## Crystals that contain oxygen: volume per atom and band gap on the k-point mesh

Using VASP 6.6.1 with PBE+U, the volume per atom and band gap on the k-point mesh were calculated for 9 crystals that contain oxygen, and the results are collected below. Zero stands for any gap under 0.1 eV.

| crystal | structure | volume per atom (Å³) | gap on the k-point mesh (eV) |
|---|---|---|---|
| Ba4SrMn5O15 | P4/mmm | 12.64 | 0.00 |
| MnCrFe2O6 | P2_1/m | 10.22 | 0.49 |
| Sr4Cr6SO16 | C2 | 17.48 | 1.27 |
| TaMnCuO4 | P4_322 | 13.36 | 1.35 |
| Sr2CoO3F | P4/nmm | 14.22 | 1.38 |
| Mg8FeCoO10 | Cm | 12.28 | 1.49 |
| Sr3V2ZnO9 | P-3m1 | 12.15 | 1.52 |
| KNiSiO4 | P6_3 | 15.37 | 1.79 |
| Li2CrO2F | C2/m | 8.96 | 3.45 |

Among the crystals listed, Li2CrO2F has the largest band gap on the k-point mesh (3.45 eV) and Ba4SrMn5O15 the smallest (0.00 eV). The band gap on the k-point mesh and the volume per atom of these crystals do not appear to be related in any systematic way. A mean band gap on the k-point mesh of 0.61 eV is found for the 3 entries that contain manganese, as against 1.82 eV for the others.